## The maximum atomic spin moment and distance to the site's neighbours of germanium-doped crystals

This table covers 11 germanium-doped crystals. Their maximum atomic spin moment and distance to the site's neighbours were obtained from calculations with r2SCAN in VASP.

| crystal | crystal structure | defect | max. spin moment of an atom (μB) | mean distance to neighbours (Å) |
|---|---|---|---|---|
| LiZnPS4 | I-4 | Ge-doped, cell of 35 atoms | 0.085 | 2.204 |
| AlGaB4N6 | Pm | Ge-doped, cell of 24 atoms | 0.108 | 1.866 |
| AlBN2 | P3m1 | Ge-doped, cell of 36 atoms | 0.194 | 1.843 |
| ScAl2GaO6 | R3 | Ge-doped, cell of 40 atoms | 0.333 | 2.084 |
| Al2O3 | C2/m | Ge-doped, cell of 30 atoms | 0.386 | 2.083 |
| ScAl2InS6 | R3 | Ge-doped, cell of 40 atoms | 0.195 | 2.535 |
| YAlO3 | R32 | Ge-doped, cell of 40 atoms | 0.326 | 2.120 |
| RbNa2BO3 | Pmmn | Ge-doped, cell of 28 atoms | 0.238 | 1.767 |
| Mg3BN3 | P6_3/mmc | Ge-doped, cell of 42 atoms | 0.302 | 1.888 |
| TaNb3Al4O16 | Immm | Ge-doped, cell of 24 atoms | 0.395 | 1.910 |
| Al3B5N8 | Cm | Ge-doped, cell of 32 atoms | 0.186 | 1.884 |

Ge-doped ScAl2InS6 shows the largest distance to the site's neighbours in the table (2.535 Å), while Ge-doped RbNa2BO3 shows the smallest distance to the site's neighbours (1.767 Å). Across the table, the distance to the site's neighbours and the maximum atomic spin moment vary without a recognizable connection. A close match in distance to the site's neighbours between Ge-doped TaNb3Al4O16 (1.910 Å) and Ge-doped Al3B5N8 (1.884 Å) does not extend to the maximum atomic spin moment, which is 0.395 μB and 0.186 μB respectively. The 5 crystals that contain boron have a mean distance to the site's neighbours of 1.850 Å. For the others, the mean is 2.156 Å.